Computed formation energies of crystals that contain aluminium

Below are 11 crystals that contain aluminium. Their formation energies come from calculations with PBEsol, run in Quantum ESPRESSO 7.5. The mean atomic mass is not a calculated result. It follows directly from the formula of each crystal.

```
crystal           structure  mean atomic mass (u)  formation energy (eV/atom)
Al3CoCu2               Fmm2                 44.50                       −0.10
Zr4Al2CN               P312                 55.61                       −0.99
LiAl4Cu3O8               C2                 27.09                       −2.12
Sc4AlInN6              C2/m                 33.81                       −1.53
Al3Ga2In5As10            Pm                 77.19                       −0.27
AlGaIn6N8                Pm                 56.11                       −0.23
YSc2AlN4               Fmmm                 32.73                       −1.68
Al2In3P4N               R3m                 53.63                       −0.29
Al2Ga3InSb6              Cm                 92.38                       −0.10
YScAl2N4                 C2                 30.48                       −1.48
AlCoCu         half-Heusler                 49.82                        0.26
```

Sorting the rows by mean atomic mass reveals a pattern. Crystals whose mean atomic mass is higher tend to have a formation energy that is higher, though not in every case. The tendency does not hold everywhere. Take Al3Ga2In5As10 and AlCoCu. The mean atomic mass of Al3Ga2In5As10 is 77.19 u and that of AlCoCu is 49.82 u, so Al3Ga2In5As10 has the higher mean atomic mass. Even so, the formation energy of Al3Ga2In5As10 is lower than that of AlCoCu, −0.27 eV/atom compared with 0.26 eV/atom. For the formation energy, a mean of −1.56 eV/atom holds for the 3 crystals that contain scandium, and a mean of −0.48 eV/atom for the others.

We should keep one limit in mind. These calculations cannot tell us whether every crystal here can actually be made, and some exist only on paper.